**Calculated maximum shift of a host atom and outward shift of the neighbours of point defects in crystals that contain oxygen**

The following 9 point defects in crystals that contain oxygen were calculated with PET-OMat-S in UPET, and the table gives their maximum shift of a host atom and outward shift of the neighbours.

```
crystal,crystal structure,defect,max. shift of a host atom (Å),mean outward shift of neighbours (Å)
Na2Ti2Sb2O,I4/mmm,"Na vacancy, cell of 34 atoms",0.121,0.0
CaCrO4,I4_1/amd,"Cr-on-Ca antisite, cell of 36 atoms",0.292,0.0
TiV3O8,Cmmm,"Ti-on-V antisite (site 1 of 2), cell of 24 atoms",0.030,0.0
HfGe2SnO8,C222,"Sn-on-Ge antisite, cell of 36 atoms",0.179,0.1
Ga3InCu4O8,P2/m,"In-on-Ga antisite (site 2 of 3), cell of 32 atoms",0.144,0.1
Sr2VCrO6,Fm-3m,"Cr vacancy, cell of 39 atoms",0.288,0.2
LaGaO3,R-3c,"La vacancy, cell of 29 atoms",0.219,0.2
Ba2MnO3,C2/c,"Ba vacancy (site 1 of 2), cell of 23 atoms",0.602,0.3
ZnCO3,R-3c,"Zn-on-C antisite, cell of 40 atoms",0.482,0.5
```

Crystals with a larger maximum shift of a host atom tend to have a larger outward shift of the neighbours as well, though not in every case. A counterexample is the Cr-on-Ca antisite in CaCrO4 against the Sn-on-Ge antisite in HfGe2SnO8: its maximum shift of a host atom is larger (0.292 Å against 0.179 Å), but its outward shift of the neighbours of 0.0 Å is smaller than the 0.1 Å of the Sn-on-Ge antisite in HfGe2SnO8. The largest maximum shift of a host atom in the table belongs to the Ba vacancy in Ba2MnO3 (0.602 Å), the smallest to the Ti-on-V antisite in TiV3O8 (0.030 Å).